Point defects in crystals that contain selenium: density of states near the Fermi level and maximum atomic spin moment

Here are 6 point defects in crystals that contain selenium with their density of states near the Fermi level and maximum atomic spin moment. The values come from r2SCAN+rVV10 calculations run in VASP. The atomic positions and cells were relaxed with PBE+D3(BJ) first, and the calculations here were run on those structures.

| crystal | crystal structure | defect | DOS within 0.4 eV of the Fermi level (states/eV per atom) | max. spin moment of an atom (μB) |
|---|---|---|---|---|
| V2SeS3 | P3m1 | Te-doped, cell of 24 atoms | 0.21 | 1.0 |
| NbWSe2S2 | P-6m2 | V-doped, cell of 24 atoms | 0.23 | 1.4 |
| VMoSe4 | P-6m2 | Bi-doped, cell of 24 atoms | 0.41 | 1.2 |
| TaMoSe2S2 | P-6m2 | Fe-doped, cell of 24 atoms | 0.37 | 2.1 |
| VMoSe2S2 | P3m1 | H interstitial, cell of 25 atoms | 0.14 | 0.9 |
| VWSe2S2 | P3m1 | Se vacancy (next to 3 W), cell of 23 atoms | 0.19 | 1.0 |

The density of states near the Fermi level ranges from 0.14 states/eV per atom for the H interstitial in VMoSe2S2 up to 0.41 states/eV per atom for Bi-doped VMoSe4. There is a general tendency for the maximum atomic spin moment to be larger where the density of states near the Fermi level is higher, with some exceptions. A case that breaks the pattern is Bi-doped VMoSe4. Its density of states near the Fermi level is higher than that of V-doped NbWSe2S2 (0.41 states/eV per atom vs. 0.23 states/eV per atom), and still its maximum atomic spin moment is smaller, 1.2 μB against 1.4 μB for V-doped NbWSe2S2.